Below are 12 crystals that contain titanium. Their density and effective electron mass come from calculations with PBE+U in SIESTA 5.4.2. The mean atomic mass is fixed by the formula. The calculations do not change it.

```
crystal     structure  density (g/cm³)  electron mass (mₑ)  mean atomic mass (u)
Hf2TiPb3O9       P3m1             9.22               0.319                 78.03
HfTiPb2O6         R3m             8.94               0.304                 73.68
TiSnPb2O6        P4mm             8.02               0.507                 67.70
ZrTiPb2O6        P4mm             7.61               0.319                 64.95
TiSnPb2O6        Amm2             7.51               0.511                 67.70
Ba2TiPbO6        P4mm             6.81               0.438                 62.57
Ba3HfTi2O9     P4/mmm             6.67               0.732                 55.35
ZrHf2TiSe8      P-42m             6.61               0.166                 93.99
Ba2TiSnO6        Amm2             6.27               0.313                 53.72
Ba2ZrTiO6        Amm2             5.88               1.659                 50.97
HfTiO4         Pmc2_1             4.21               1.661                 48.39
TiO2            Fd-3m             1.73               1.136                 26.62
```

In most cases, a larger effective electron mass goes with a lower mean atomic mass. There may be exceptions. Compare TiSnPb2O6 (Amm2) with Ba2TiSnO6. The effective electron mass is larger for TiSnPb2O6 (Amm2) (0.511 mₑ) than for Ba2TiSnO6 (0.313 mₑ). But the mean atomic mass of TiSnPb2O6 (Amm2) (67.70 u) is higher than that of Ba2TiSnO6 (53.72 u). The 6 crystals that contain lead have a mean effective electron mass of 0.400 mₑ. For the rest, the mean is 0.945 mₑ. The effective electron mass is largest for HfTiO4, at 1.661 mₑ. It is smallest for ZrHf2TiSe8, at 0.166 mₑ.